The table lists the maximum atomic spin moment and maximum gap near the Fermi level of 7 point defects in crystals that contain silicon. All values were calculated with mBJ in VASP 6.6.1. The crystal structures were relaxed with PBEsol before these calculations.

```
crystal    crystal structure                             defect  max. spin moment of an atom (μB)  max. gap near the Fermi level (eV)
Y2Si2O7               P2_1/m         Al-doped, cell of 44 atoms                              0.42                                6.62
CaMgSi2O6               C2/c         Bi-doped, cell of 40 atoms                              0.41                                3.82
Si5GeN8                   Pm         In-doped, cell of 28 atoms                              0.38                                4.24
Si3Ge3N8                  R3         Bi-doped, cell of 28 atoms                              0.26                                1.33
Si3N4                  I-43d        N vacancy, cell of 27 atoms                              0.10                                2.39
Al4SiO8                 C2/m  Al interstitial, cell of 27 atoms                              0.06                                1.96
BeSiP2                   R3m       Be vacancy, cell of 51 atoms                              0.00                                0.45
```

The maximum atomic spin moment and the maximum gap near the Fermi level tend to rise together. A crystal with a larger maximum atomic spin moment usually has a larger maximum gap near the Fermi level too. The trend does not hold for Bi-doped CaMgSi2O6 and In-doped Si5GeN8. Bi-doped CaMgSi2O6 has a maximum atomic spin moment of 0.41 μB and In-doped Si5GeN8 one of 0.38 μB. Still, the maximum gap near the Fermi level of Bi-doped CaMgSi2O6 is smaller: 3.82 eV against 4.24 eV. The maximum atomic spin moment is largest for Al-doped Y2Si2O7, at 0.42 μB. It is smallest for the Be vacancy in BeSiP2, at 0.00 μB.